The following table lists 17 films with (11-20) faces together with their ionisation energy, minimum direct gap and electron affinity, values that were obtained from LDA calculations carried out in CP2K. Structural relaxation had been performed earlier with r2SCAN, and the resulting crystal structures were used as they were.

| crystal | crystal structure | film | ionisation energy (eV) | minimum direct gap (eV) | electron affinity (eV) |
|---|---|---|---|---|---|
| ScGa3C3(11-20) | P-6m2 | 8.6 Å | 4.148 | 0.312 | 3.9 |
| ScTlS2(11-20) | P6_3/mmc | 9.3 Å | 4.557 | 1.302 | 3.3 |
| GeC5(11-20) | P3m1 | 8.3 Å | 4.837 | 0.784 | 4.3 |
| Al3Ga2Sb5(11-20) | R3m | 8.7 Å | 4.902 | 1.164 | 4.2 |
| ScGaCu2O4(11-20) | P-3m1 | 6.2 Å | 4.903 | 1.037 | 3.9 |
| Si3Ge4C(11-20) | R3m | 3.7 Å | 4.959 | 0.832 | 4.3 |
| CdSiSbN(11-20) | P3m1 | 5.9 Å | 5.122 | 1.018 | 4.3 |
| AlGa2As3(11-20) | P3m1 | 6.0 Å | 5.225 | 0.582 | 4.9 |
| Ga4CdAs4S(11-20) | R3m | 4.0 Å | 5.446 | 1.950 | 3.7 |
| MgHgTe2(11-20) | R3m | 6.9 Å | 5.449 | 1.357 | 4.1 |
| MgCdSe2(11-20) | R-3m | 3.9 Å | 5.522 | 1.203 | 4.3 |
| MgZn2Te3(11-20) | P3m1 | 6.5 Å | 5.542 | 1.986 | 3.7 |
| AlGa2In2P5(11-20) | R3m | 6.0 Å | 5.585 | 0.629 | 5.0 |
| GaAgO2(11-20) | R-3m | 6.0 Å | 5.808 | 0.783 | 5.0 |
| MgZn2Se3(11-20) | P3m1 | 6.1 Å | 5.840 | 2.062 | 3.8 |
| GaAlP2(11-20) | P3m1 | 5.8 Å | 5.890 | 1.221 | 4.7 |
| Al2O3(11-20) | R3m | 9.1 Å | 6.874 | 3.466 | 3.6 |

For the 3 crystals that contain scandium, the electron affinity averages 3.7 eV, whereas for the remaining crystals it averages 4.3 eV. On the whole, crystals with a larger electron affinity tend to have a smaller minimum direct gap, although the tendency is not without exceptions. GaAlP2(11-20) runs against this tendency: its electron affinity of 4.7 eV is larger than that of ScGa3C3(11-20) (3.9 eV), yet its minimum direct gap, 1.221 eV, is larger than the 0.312 eV found for ScGa3C3(11-20).